### Net spin moment per atom, band gap and mean nearest-neighbour distance of crystals that contain molybdenum, computed values

For 9 crystals that contain molybdenum, the net spin moment per atom, band gap and mean nearest-neighbour distance given here were obtained from r2SCAN+rVV10 calculations carried out with VASP 6.6.1. The mean atomic mass is fixed by the formula of each crystal and is therefore not a calculated quantity.

```
crystal     structure  net moment per atom (μB)  band gap (eV)  mean atomic mass (u)  mean nearest-neighbour distance (Å)
Mn3MoO6           R-3                     1.500            0.3                    36                                1.965
BaSrNiMoO6      F-43m                     0.200            1.9                    48                                2.109
Ba2NiMoO6       Fm-3m                     0.200            2.1                    53                                2.124
AgMoP2Se6          C2                     0.300            0.9                    74                                2.311
VMoP2F2         P-6m2                     0.110            0.0                    41                                2.342
ReMoS4          P-6m2                     0.144            0.0                    68                                2.398
VMoSe2S2        P-6m2                     0.166            0.2                    61                                2.445
VMoP2I2         P-6m2                     0.500            0.0                    77                                2.541
MoBr3        P6_3/mcm                     0.572            0.0                    84                                2.587
```

Within this set, knowing the mean atomic mass of a crystal says little about its net spin moment per atom. The net spin moment per atom ranges from 0.110 μB for VMoP2F2 up to 1.500 μB for Mn3MoO6.